The band gap, ionisation energy and electron affinity of films that contain gallium

The values in the table are the band gap, ionisation energy and electron affinity of 9 films that contain gallium, each calculated with revPBE+D3(BJ) in CP2K 2026.2. The structures used here had first been relaxed with PBE.

| crystal | crystal structure | film | band gap (eV) | ionisation energy (eV) | electron affinity (eV) |
|---|---|---|---|---|---|
| GaAlN2(100) | Pmn2_1 | 4.8 Å | 1.6 | 5.3 | 3.70 |
| GaInAsN(11-20) | P3m1 | 5.6 Å | 0.3 | 4.7 | 4.42 |
| GaIn4Sb3As2(11-20) | R3m | 9.0 Å | 0.7 | 4.6 | 3.93 |
| Ga2SbAs(11-20) | P3m1 | 4.2 Å | 1.6 | 5.1 | 3.50 |
| Al2GaIn2P5(11-20) | R3m | 4.0 Å | 2.2 | 5.9 | 3.71 |
| LaGaO3(11-20) | R-3c | 11.2 Å | 2.6 | 6.0 | 3.43 |
| AlGaO3(11-20) | R-3 | 4.9 Å | 2.0 | 6.6 | 4.62 |
| GaInO3(100) | C2/m | 6.5 Å | 1.9 | 6.7 | 4.84 |
| AlGaInP3(010) | Cm | 6.0 Å | 0.7 | 5.5 | 4.77 |

Where the ionisation energy was higher, the band gap was usually larger too. Not every pair followed this tendency. GaInO3(100) had the higher ionisation energy (6.7 eV against 5.9 eV for Al2GaIn2P5(11-20)), yet its band gap was smaller: 1.9 eV against 2.2 eV. AlGaInP3(010) and Ga2SbAs(11-20) likewise went against the trend. With 5.5 eV, AlGaInP3(010) had a higher ionisation energy than Ga2SbAs(11-20) with 5.1 eV, while the band gap of AlGaInP3(010), 0.7 eV, was smaller than that of Ga2SbAs(11-20), 1.6 eV. Among these crystals, LaGaO3(11-20) had the largest band gap, at 2.6 eV, and GaInAsN(11-20) the smallest, at 0.3 eV.